What follows is a set of 12 point defects in crystals that contain gallium, with the defect formation energy and maximum gap near the Fermi level of each worked out by calculation with PBE in VASP 6.6.1.

| crystal | crystal structure | defect | defect formation energy (eV) | max. gap near the Fermi level (eV) |
|---|---|---|---|---|
| Ga3AlAs4 | Pm | As vacancy (site 2 of 4), cell of 31 atoms | 3.260 | 0.2 |
| Al2GaIn3N6 | Cm | In vacancy (site 1 of 3), cell of 35 atoms | 5.881 | 0.3 |
| GaP | R-3m | P-on-Ga antisite, cell of 28 atoms | 2.734 | 0.4 |
| AlGa4As5 | I-4 | As vacancy (next to 1 Al and 3 Ga), cell of 29 atoms | 3.362 | 0.5 |
| Ga4InN5 | R3m | In-on-Ga antisite (site 3 of 4), cell of 30 atoms | 1.270 | 0.5 |
| ScGaN2 | Pmmn | N-on-Ga antisite, cell of 32 atoms | 4.885 | 0.5 |
| Ga2AsP | C2 | Ga vacancy (next to 2 As and 2 P), cell of 35 atoms | 3.491 | 0.6 |
| Al3GaIn2N6 | P3m1 | Ga-on-In antisite (site 1 of 2), cell of 36 atoms | −1.597 | 0.9 |
| Ga2TeSe | – | Se-on-Te antisite, sheet, cell of 36 atoms | −0.575 | 1.3 |
| AlGaIn2O6 | P-6m2 | In vacancy, cell of 39 atoms | 8.345 | 1.6 |
| YAl2GaN4 | P3m1 | O interstitial, cell of 33 atoms | −0.677 | 2.0 |
| ScAlGa6O12 | P1 | O vacancy (site 3 of 12), cell of 39 atoms | 3.786 | 2.4 |

In this table, the defect formation energy does not rise or fall in any consistent way with the maximum gap near the Fermi level. Those 3 crystals that contain arsenic come out at 0.4 eV for the mean maximum gap near the Fermi level, and the remaining crystals at 1.1 eV.

All defects considered are neutral. Their energies are given for atoms swapped with the pure elements.